Densities of states near the Fermi level of crystals of space group P4/nmm

For 16 crystals of space group P4/nmm, the densities of states near the Fermi level were calculated with WC using FLEUR. The results are given in the table. Structural relaxation was carried out beforehand with PBEsol. Unlike the other columns, the mean atomic mass was derived from the formula.

```
crystal  DOS within 0.2 eV of the Fermi level (states/eV per atom)  mean atomic mass (u)
MgAuBi                                                         0.2                   143
CuAuAs                                                         0.4                   112
MgCuBi                                                         0.2                    99
TaRuN                                                          0.7                    99
TaMoN                                                          0.3                    97
PdMoGe                                                         0.6                    92
LaMnGe                                                         0.8                    89
YTiSn                                                          1.1                    85
CoPdGe                                                         1.0                    79
CeCoSi                                                         2.8                    76
ZrHfC2                                                         0.1                    73
NbRuN                                                          0.7                    69
MoSiGe                                                         0.1                    66
LaFePS                                                         0.6                    64
Fe2As                                                          1.0                    62
VSiGe                                                          0.4                    51
```

The mean atomic mass and the density of states near the Fermi level show no systematic relation here.